# Calculated mean nearest-neighbour distance and surface energy of films with (11-20) faces that contain sulfur

The following table brings together 15 films with (11-20) faces that contain sulfur, with mean nearest-neighbour distance and surface energy for each, as calculated with PET-OMAD-S in the program UPET.

| crystal | crystal structure | film | mean nearest-neighbour distance (Å) | surface energy (J/m²) |
|---|---|---|---|---|
| Ge3TeSeS(11-20) | P3m1 | 9.9 Å | 2.53 | 0.4 |
| Cd2HgSeS2(11-20) | P3m1 | 8.6 Å | 2.49 | 0.3 |
| MgZn2SeS2(11-20) | P3m1 | 5.9 Å | 2.32 | 0.5 |
| CdS(11-20) | NiAs type | 11.5 Å | 2.61 | 0.4 |
| Mg3ZnS4(11-20) | R-3m | 3.6 Å | 2.39 | 0.4 |
| SnPbSeS(11-20) | R3m | 10.7 Å | 2.70 | 0.5 |
| CdPbSeS(11-20) | R3m | 4.1 Å | 2.57 | 0.2 |
| Zn3Hg2SeS4(11-20) | R3m | 4.0 Å | 2.30 | 0.3 |
| Ge2SnSe2S(11-20) | P3m1 | 7.9 Å | 2.55 | 0.3 |
| MgZnCd2S4(11-20) | P3m1 | 8.0 Å | 2.38 | 0.4 |
| ZnIn4P4S(11-20) | R3m | 4.1 Å | 2.42 | 0.5 |
| Sn2SeS(11-20) | R-3m | 6.2 Å | 2.75 | 0.6 |
| Mg3Se2S(11-20) | P3m1 | 4.2 Å | 2.43 | 0.4 |
| Zn2Cd3Se2S3(11-20) | R3m | 4.1 Å | 2.36 | 0.3 |
| Pb3TeSeS(11-20) | P3m1 | 4.4 Å | 2.80 | 0.3 |

In this set of crystals, the surface energy does not appear to depend in any clear way on the mean nearest-neighbour distance. At one end of the range stands Pb3TeSeS(11-20), whose mean nearest-neighbour distance of 2.80 Å is the largest here. At the other end is Zn3Hg2SeS4(11-20), with 2.30 Å.